Below are the volume per atom and density of 13 crystals of space group P4/mmm that contain boron, all calculated with r2SCAN using the unnamed code.

```
crystal    volume per atom (Å³)  density (g/cm³)
Pt2B                     12.952            17.14
Hg3BN3                   14.449            10.75
TaNbB2                   12.133            10.11
HfVB2                    11.892             8.76
LaCd2Ru2B                18.373             8.69
HfTiB2                   12.907             7.98
ZrHfSiB                  16.921             7.57
Cd3BN3                   13.418             6.90
ZrVB2                    12.246             5.55
TiVB2                    10.582             4.72
Sc2BN3                   10.380             3.81
Mg6Zn2BN                 16.996             2.94
Ca3BN3                   14.577             2.82
```

Knowing the volume per atom of a crystal in this set says little about its density. The density follows from two numbers: the mean atomic mass in u and the volume per atom in Å³. Their ratio, times 1.6605, is the density in g/cm³.

Along TiVB2 10.582 Å³, ZrVB2 12.246 Å³, HfVB2 11.892 Å³, where one element moves down its group, the volume per atom follows no steady trend. The largest volume per atom in the table belongs to LaCd2Ru2B (18.373 Å³), the smallest to Sc2BN3 (10.380 Å³).